## Calculated maximum shift of a host atom and gap between filled and empty levels for sulfur interstitials

We calculated the maximum shift of a host atom and gap between filled and empty levels of 10 sulfur interstitials. The method was PBE. The program was VASP. The results are collected in the table below.

```json
[
  {"crystal": "Hg2SeS", "crystal structure": "P3m1", "defect": "S interstitial, cell of 37 atoms", "max. shift of a host atom (Å)": 1.1, "gap between filled and empty levels (eV)": 0.0},
  {"crystal": "MnS", "crystal structure": "I-4m2", "defect": "S interstitial, cell of 33 atoms", "max. shift of a host atom (Å)": 0.5, "gap between filled and empty levels (eV)": 0.0},
  {"crystal": "Cd4Hg2TeS5", "crystal structure": "Cm", "defect": "S interstitial, cell of 25 atoms", "max. shift of a host atom (Å)": 1.1, "gap between filled and empty levels (eV)": 0.2},
  {"crystal": "MgZn2Hg3S6", "crystal structure": "P3m1", "defect": "S interstitial, cell of 37 atoms", "max. shift of a host atom (Å)": 1.1, "gap between filled and empty levels (eV)": 0.4},
  {"crystal": "GaInCu2S4", "crystal structure": "I-4", "defect": "S interstitial, cell of 33 atoms", "max. shift of a host atom (Å)": 0.9, "gap between filled and empty levels (eV)": 0.4},
  {"crystal": "TlBiS2", "crystal structure": "R-3m", "defect": "S interstitial, +1.5% biaxial strain in the (0001) plane, cell of 29 atoms", "max. shift of a host atom (Å)": 0.8, "gap between filled and empty levels (eV)": 0.5},
  {"crystal": "Mg3CdS4", "crystal structure": "Pm-3m", "defect": "S interstitial, cell of 33 atoms", "max. shift of a host atom (Å)": 1.0, "gap between filled and empty levels (eV)": 0.5},
  {"crystal": "CdS", "crystal structure": "I-4m2", "defect": "S interstitial, −0.5% biaxial strain in the (001) plane, cell of 33 atoms", "max. shift of a host atom (Å)": 1.1, "gap between filled and empty levels (eV)": 0.7},
  {"crystal": "Na2S", "crystal structure": "antifluorite", "defect": "S interstitial, cell of 49 atoms", "max. shift of a host atom (Å)": 1.0, "gap between filled and empty levels (eV)": 2.0},
  {"crystal": "NaLuS2", "crystal structure": "R-3m", "defect": "S interstitial, cell of 29 atoms", "max. shift of a host atom (Å)": 1.0, "gap between filled and empty levels (eV)": 2.3}
]
```

Now split the table into two groups. 3 crystals contain mercury. Their mean gap between filled and empty levels is 0.2 eV. The remaining crystals have a mean gap between filled and empty levels of 0.9 eV. We looked for a connection between the maximum shift of a host atom and the gap between filled and empty levels. In this table, none is clearly visible.